Crystals that contain vanadium: formation energy and maximum atomic spin moment

Set: 8 crystals that contain vanadium. Quantities: formation energy and maximum atomic spin moment. Source: PBE+U calculations in VASP 6.6.1. Mean atomic mass is a property of the formula, not an output of the calculations.

| crystal | formation energy (eV/atom) | max. spin moment of an atom (μB) | mean atomic mass (u) |
|---|---|---|---|
| Li4V3GaO8 (C2/m) | -2.44 | 1.86 | 23.6 |
| Li5V5Fe2O12 (C2) | -2.29 | 3.71 | 24.7 |
| BaTi2V2O9 (Pmmn) | -3.05 | 1.14 | 34.2 |
| Ca2VSi2O8 (P4bm) | -3.14 | 1.04 | 24.3 |
| Cs4VO4 (C2/c) | -1.95 | 0.95 | 71.8 |
| BaV2O5 (C2) | -2.75 | 1.01 | 39.9 |
| Ba2VOF6 (Cc) | -3.72 | 1.04 | 45.6 |
| Cs2V2Al2O9 (P-1) | -2.77 | 0.00 | 37.7 |

Of all entries, Li5V5Fe2O12 shows the largest maximum atomic spin moment, 3.71 μB. At the other end is Cs2V2Al2O9, with 0.00 μB. A higher mean atomic mass usually goes with a smaller maximum atomic spin moment in this table. The trend fails for Ba2VOF6 against Cs2V2Al2O9. Mean atomic mass: 45.6 u and 37.7 u. Maximum atomic spin moment: 1.04 μB and 0.00 μB. The maximum atomic spin moment of Ba2VOF6 is larger despite the higher mean atomic mass. Li5V5Fe2O12 and Ca2VSi2O8 have nearly the same mean atomic mass, 24.7 u and 24.3 u. Their maximum atomic spin moment differs clearly: 3.71 μB against 1.04 μB.